**Computed lattice parameter a, Young's modulus and Poisson's ratio, crystals of space group R3 that contain oxygen**

I used SevenNet with SevenNet-l3i5 to calculate the lattice parameter a, Young's modulus and Poisson's ratio of the 16 crystals of space group R3 that contain oxygen in this table.

```
crystal     a (Å)  Young's modulus (GPa)  Poisson's ratio
Li2SnTeO6   5.202                 195.08           0.2326
Al3GaO6     4.870                 308.81           0.2666
LuSc2AlO6   5.303                 206.30           0.2955
YScAl2O6    5.241                 212.45           0.2976
AlGa3O6     4.995                 245.64           0.3004
TiZn2GeO6   5.117                 204.11           0.3091
CaSc2TiO6   5.402                 175.42           0.3112
YScAlBiO6   5.590                 154.80           0.3191
Li2SbAsO6   5.097                  84.55           0.3197
Lu2GaInO6   5.463                 172.77           0.3205
TiAlBi2O6   5.524                 109.60           0.3216
LaScTiAlO6  5.347                 170.87           0.3225
MgHgGeSnO6  5.321                 135.24           0.3226
In2CdGeO6   5.461                 139.60           0.3405
Li2NbBiO6   5.433                  52.11           0.3712
LiAgBi2O6   5.677                  30.70           0.4212
```

On the whole, the Young's modulus is lower where the Poisson's ratio is higher. An exception is AlGa3O6: its Poisson's ratio is higher than that of Li2SnTeO6 (0.3004 against 0.2326), yet its Young's modulus is higher (245.64 GPa against 195.08 GPa).